## Reading a table of density of states near the Fermi level, formation energy and Fermi velocity for crystals of two elements

We calculated the density of states near the Fermi level, formation energy and Fermi velocity of 13 crystals of two elements with PBEsol, running the calculations in Quantum ESPRESSO. The table gathers the results. The mean atomic mass was not calculated in the usual sense. You can get it from the formula alone.

| crystal | structure | DOS within 0.2 eV of the Fermi level (states/eV per atom) | formation energy (eV/atom) | mean atomic mass (u) | mean Fermi velocity (×10⁵ m/s) |
|---|---|---|---|---|---|
| NbW3 | P4/mmm | 0.4 | -0.063 | 161 | 8.031 |
| HfSn | R-3m | 0.7 | -0.234 | 149 | 5.526 |
| VW2 | Fmmm | 0.5 | -0.068 | 140 | 6.389 |
| Ag2Au | I4/mmm | 0.3 | -0.011 | 138 | 12.254 |
| ScBi | rock salt | 0.2 | -0.736 | 127 | 6.506 |
| MgAu | NiAs type | 0.3 | -0.434 | 111 | 10.251 |
| GeSb | rock salt | 0.5 | 0.106 | 97 | 14.559 |
| NiRh2 | P-3m1 | 1.6 | 0.057 | 88 | 3.486 |
| FeAs | rock salt | 1.5 | 0.226 | 65 | 2.989 |
| ScGe | Cmcm | 0.5 | -0.911 | 59 | 4.402 |
| Mn2Co | Fmmm | 1.9 | 0.145 | 56 | 2.138 |
| LiNb | CsCl type | 0.6 | 0.687 | 50 | 4.913 |
| Ti2N | R-3m | 0.8 | -1.417 | 37 | 3.100 |

For Fermi velocity, the table runs from 2.138 ×10⁵ m/s for Mn2Co up to 14.559 ×10⁵ m/s for GeSb. There is a tendency here, though not a strict law. A higher Fermi velocity generally goes with a lower density of states near the Fermi level. Not every pair follows this rule. GeSb has a higher Fermi velocity than ScBi (14.559 ×10⁵ m/s against 6.506 ×10⁵ m/s), yet its density of states near the Fermi level is higher: 0.5 states/eV per atom against 0.2 states/eV per atom.